### Calculated electron affinity and minimum direct gap of films that contain silicon

The table lists the electron affinity and minimum direct gap of 12 films that contain silicon, calculated with PBEsol in GPAW. All crystal structures had first been relaxed with LDA.

```
crystal           crystal structure                    film  electron affinity (eV)  minimum direct gap (eV)
HfSiC2(11-20)                  P3m1                  10.0 Å                    2.45                     1.39
Si2N2O(010)                  Cmc2_1                   5.5 Å                    3.21                     2.99
Si15P2N18(0001)                   –   7 Å, P at the surface                    4.30                     1.63
SiS2(110)                     I-42d                   9.5 Å                    4.01                     2.32
Si3N4(0001)                       –   7 Å, N at the surface                    3.79                     1.84
Si15As2N18(0001)                  –  7 Å, As at the surface                    3.95                     1.25
Si2GeC(100)                  Pmn2_1                  10.1 Å                    4.56                     0.71
SiSn(0001)                     R-3m         6.9 Å, H-capped                    3.93                     0.73
SiO2(001)                  P4_32_12                  15.5 Å                    3.99                     3.96
SiSe2O6(010)                 P2_1/c                   6.5 Å                    4.48                     2.54
Si15Sb2N18(0001)                  –  7 Å, Sb at the surface                    3.55                     1.51
Si2GeN4(010)                 P2_1/m                   4.4 Å                    5.07                     0.76
```

The largest minimum direct gap belongs to SiO2(001), at 3.96 eV, and the smallest minimum direct gap to Si2GeC(100), at 0.71 eV. The electron affinity gives no clear guide to the minimum direct gap here.